The values in the table are computed ones: the formation energy, minimum direct gap and volume per atom of 8 crystals of three elements, from PBE runs in VASP 6.6.1.

```json
[
  {"crystal": "Ca3VN3", "structure": "Cmcm", "formation energy (eV/atom)": -1.0809, "minimum direct gap (eV)": 1.0, "volume per atom (Å³)": 16.09},
  {"crystal": "SnBrCl", "structure": "P4/nmm", "formation energy (eV/atom)": -0.8877, "minimum direct gap (eV)": 2.7, "volume per atom (Å³)": 30.44},
  {"crystal": "La3TaO7", "structure": "Cmmm", "formation energy (eV/atom)": -3.3816, "minimum direct gap (eV)": 3.7, "volume per atom (Å³)": 15.58},
  {"crystal": "Sr2I2O", "structure": "Ibam", "formation energy (eV/atom)": -2.2357, "minimum direct gap (eV)": 3.3, "volume per atom (Å³)": 33.04},
  {"crystal": "NaSbO3", "structure": "R-3", "formation energy (eV/atom)": -1.6475, "minimum direct gap (eV)": 2.8, "volume per atom (Å³)": 13.61},
  {"crystal": "Sc2Se2S", "structure": "P-6m2", "formation energy (eV/atom)": -1.5279, "minimum direct gap (eV)": 1.2, "volume per atom (Å³)": 25.43},
  {"crystal": "AlBiO3", "structure": "R32", "formation energy (eV/atom)": -1.8781, "minimum direct gap (eV)": 1.3, "volume per atom (Å³)": 12.53},
  {"crystal": "LuB3O6", "structure": "C2", "formation energy (eV/atom)": -2.7781, "minimum direct gap (eV)": 5.4, "volume per atom (Å³)": 12.44}
]
```

Sorted from the largest minimum direct gap to the smallest minimum direct gap, the list starts with LuB3O6 at 5.4 eV and ends with Ca3VN3 at 1.0 eV. The minimum direct gap and the formation energy broadly run against each other here. Where the minimum direct gap is larger, the formation energy is mostly lower. The tendency does not hold for SnBrCl and Sc2Se2S. The minimum direct gap of SnBrCl is larger, 2.7 eV compared with 1.2 eV, but its formation energy, -0.8877 eV/atom, is higher than that of Sc2Se2S, -1.5279 eV/atom. The 5 crystals that contain oxygen have a mean minimum direct gap of 3.3 eV, the others one of 1.6 eV.